**Computed band gaps of crystals of space group P2/m that contain fluorine**

The table lists 9 crystals of space group P2/m that contain fluorine together with their band gaps, calculated with PBE in CP2K. Unlike the other columns, the mean atomic mass is obtained from the formula and not from calculation.

```
crystal	mean atomic mass (u)	band gap (eV)
LiCrF4	22.49	1.7
LuYF6	47.23	7.1
LuScF6	41.74	5.0
SrCuF3	41.63	2.3
CaCuF3	32.12	2.1
LaLuF6	53.48	6.9
MgCuF3	28.97	1.5
Y4N3F3	45.46	0.9
La4N3F3	65.47	0.8
```

With respect to the band gap, the extremes are LuYF6 at 7.1 eV and La4N3F3 at 0.8 eV. A relation between the mean atomic mass and the band gap is not apparent from these data. For MgCuF3 1.5 eV, CaCuF3 2.1 eV, SrCuF3 2.3 eV, in which one element moves down its group, each step brings an increase in band gap. Averaged over the 3 crystals that contain lutetium, the band gap is 6.3 eV, compared with 1.6 eV for the others. For LuScF6 and SrCuF3, nearly equal values of mean atomic mass (41.74 u, 41.63 u) are accompanied by clearly different values of band gap (5.0 eV, 2.3 eV).